This table gives calculated values of the maximum zone-centre phonon frequency without LO shift, lattice parameter a and minimum direct gap for 6 crystals with the zinc-blende structure, with every calculation done in GPAW 26.7.0 at the RPBE level.

```
crystal  max. phonon at Γ, no LO shift (cm⁻¹)  a (Å)  minimum direct gap (eV)
SiC                                    766.55  4.409                     4.52
BeO                                    679.35  3.877                     7.06
BeS                                    543.14  4.928                     5.62
BeSe                                   480.26  5.233                     4.14
BeTe                                   444.46  5.718                     3.60
SiGe                                   395.01  5.653                     1.19
```

- Crystals with a larger lattice parameter a tend to have a lower maximum zone-centre phonon frequency without LO shift, although this is a general tendency and not a strict rule.
- SiC does not follow this trend, however: its lattice parameter a is larger than that of BeO (4.409 Å against 3.877 Å), yet its maximum zone-centre phonon frequency without LO shift, 766.55 cm⁻¹, is higher than the 679.35 cm⁻¹ of BeO.
- For the series BeO 679.35 cm⁻¹, BeS 543.14 cm⁻¹, BeSe 480.26 cm⁻¹, BeTe 444.46 cm⁻¹, in which a single element moves down its group of the periodic table, each step brings a decrease in maximum zone-centre phonon frequency without LO shift.